This table holds calculated band gaps for 14 crystals that contain nitrogen. I ran the calculations in VASP at the G0W0@PBE level. All calculations start from structures that I relaxed earlier with PBE. The mean atomic mass in the table is not a calculated result. It follows from the formula.

```
crystal            mean atomic mass (u)  band gap (eV)
Y3GaN4 (P3m1)                     49.06           1.48
ScInN2 (R-3m)                     46.95           2.64
ScAlIn2N4 (Cm)                    44.70           1.84
InBN2 (P-4m2)                     38.41           1.43
YAlN2 (P-6m2)                     35.98           1.02
Sc3GaN4 (Cmmm)                    32.58           1.44
Sc3AlGa2N6 (P3m1)                 32.11           3.46
Al3GaP2N2 (Pm)                    30.08           1.61
ScAl2GaN4 (P4mm)                  28.08           1.96
Mg4ZrN4 (P-43m)                   27.16           3.30
Al5GaN6 (R3)                      24.06           5.14
AlBN2 (P-4m2)                     16.45           4.56
KH2N (P2_1/m)                     13.78           4.37
BN (zinc blende)                  12.41           6.03
```

As a rule, the mean atomic mass falls as the band gap rises in this table, though not in every case. One deviation concerns ScInN2 and Sc3GaN4: with 2.64 eV against 1.44 eV, ScInN2 has the larger band gap, yet its mean atomic mass, 46.95 u, is higher than the 32.58 u of Sc3GaN4. No crystal here has a band gap above that of BN (6.03 eV) or below that of YAlN2 (1.02 eV).